## Density, volume per atom and formation energy of crystals that contain cadmium from calculation

Calculations with PBEsol in GPAW 26.7.0 provided the density, volume per atom and formation energy of the 9 crystals that contain cadmium listed here. Mean atomic masses are obtained from the chemical formula, not from the calculations.

```
crystal     structure  density (g/cm³)  volume per atom (Å³)  formation energy (eV/atom)  mean atomic mass (u)
Ba2CdNiC6       Fm-3m            5.654                  15.2                       1.967                 51.78
Ga3Cd5           R-3m            8.071                  19.8                       0.039                 96.40
Cd2PbS3          Cmmm            6.034                  24.2                      -0.293                 88.03
CdPbSe2          P3m1            6.079                  32.6                      -0.396                119.39
Al2CdTe4          I-4            5.085                  31.6                      -0.403                 96.68
Cd5TeS4          I4/m            6.447                  21.1                      -0.460                 81.79
MnCdAu2Cl6         R3            5.593                  23.0                      -0.634                 77.40
KCdCuS2         I-4m2            4.323                  21.4                      -0.661                 55.83
ZrCdS3           R-3c            4.554                  21.9                      -1.085                 59.96
```

CdPbSe2 shows the largest volume per atom in the table, 32.6 Å³, while Ba2CdNiC6 shows the smallest, 15.2 Å³. Crystals with a larger volume per atom mostly have a higher mean atomic mass as well.

The tendency fails for MnCdAu2Cl6 and Ga3Cd5. Although MnCdAu2Cl6 has the larger volume per atom, 23.0 Å³ against 19.8 Å³, its mean atomic mass of 77.40 u is lower than the 96.40 u of Ga3Cd5. ZrCdS3 is also an exception: its volume per atom is larger than that of Cd5TeS4 (21.9 Å³ against 21.1 Å³), yet its mean atomic mass is lower (59.96 u against 81.79 u).